# Defect formation energy and maximum gap near the Fermi level across mercury vacancies

The table below lists defect formation energy and maximum gap near the Fermi level for 11 mercury vacancies. All values are calculated, using PBEsol in VASP.

<table>
<tr><th>crystal</th><th>crystal structure</th><th>defect</th><th>defect formation energy (eV)</th><th>max. gap near the Fermi level (eV)</th></tr>
<tr><td>Zn3HgS4</td><td>P-4m2</td><td>Hg vacancy, +1.2% biaxial strain in the (001) plane, cell of 31 atoms</td><td>2.5</td><td>1.363</td></tr>
<tr><td>Mg3HgSeS3</td><td>Pm</td><td>Hg vacancy, cell of 31 atoms</td><td>2.2</td><td>1.356</td></tr>
<tr><td>Mg2CdHgTe4</td><td>Cm</td><td>Hg vacancy, cell of 31 atoms</td><td>2.3</td><td>1.089</td></tr>
<tr><td>CsHgCl3</td><td>cubic perovskite</td><td>Hg vacancy, cell of 39 atoms</td><td>1.4</td><td>1.064</td></tr>
<tr><td>Zn3Hg2S5</td><td>R3m</td><td>Hg vacancy (site 1 of 2), cell of 29 atoms</td><td>1.8</td><td>0.712</td></tr>
<tr><td>ZnHgS2</td><td>P3m1</td><td>Hg vacancy, cell of 35 atoms</td><td>2.1</td><td>0.652</td></tr>
<tr><td>HgSe</td><td>P3_121</td><td>Hg vacancy, cell of 23 atoms</td><td>1.6</td><td>0.617</td></tr>
<tr><td>CdHgPI</td><td>Pmm2</td><td>Hg vacancy, cell of 31 atoms</td><td>2.2</td><td>0.489</td></tr>
<tr><td>CdHg5Te6</td><td>P1</td><td>Hg vacancy (site 1 of 3), cell of 23 atoms</td><td>1.4</td><td>0.345</td></tr>
<tr><td>ZnHg2Te3</td><td>C2</td><td>Hg vacancy, −2% biaxial strain in the (100) plane, cell of 23 atoms</td><td>1.1</td><td>0.297</td></tr>
<tr><td>HgZnTe2</td><td>P3m1</td><td>Hg vacancy, cell of 35 atoms</td><td>1.2</td><td>0.210</td></tr>
</table>

The Hg vacancy in Zn3HgS4 has the highest defect formation energy, at 2.5 eV. The Hg vacancy in ZnHg2Te3 has the lowest, at 1.1 eV. If you sort by defect formation energy, the maximum gap near the Fermi level mostly rises along with it. A higher defect formation energy tends to mean a larger maximum gap near the Fermi level.

The trend breaks for the Hg vacancy in CdHgPI and the Hg vacancy in CsHgCl3. Their defect formation energies are 2.2 eV and 1.4 eV, their maximum gaps near the Fermi level 0.489 eV and 1.064 eV. So the Hg vacancy in CdHgPI has the higher defect formation energy but a smaller maximum gap near the Fermi level. The 4 crystals that contain sulfur have a mean defect formation energy of 2.1 eV. The others average 1.6 eV. The defect energies assume neutral defects. Atoms are exchanged with the pure elements.